None of the numbers below were measured. The lattice parameter a and Fermi velocity of these 9 crystals with the zinc-blende structure were calculated with LDA in SIESTA.

<table>
<tr><th>crystal</th><th>a (Å)</th><th>mean Fermi velocity (×10⁵ m/s)</th></tr>
<tr><td>InTe</td><td>6.8831</td><td>4.187</td></tr>
<tr><td>GaSe</td><td>6.0765</td><td>4.373</td></tr>
<tr><td>GeSe</td><td>6.2302</td><td>3.828</td></tr>
<tr><td>CO</td><td>4.2713</td><td>4.891</td></tr>
<tr><td>MnSi</td><td>5.2341</td><td>3.841</td></tr>
<tr><td>TaGe</td><td>5.7216</td><td>3.904</td></tr>
<tr><td>YSe</td><td>6.2676</td><td>5.346</td></tr>
<tr><td>TaC</td><td>4.7629</td><td>6.892</td></tr>
<tr><td>GaTe</td><td>6.4900</td><td>4.235</td></tr>
</table>

Whatever the Fermi velocity, the lattice parameter a seems to go its own way in this table. No crystal in the table exceeds the lattice parameter a of InTe, at 6.8831 Å, and none falls below that of CO, at 4.2713 Å.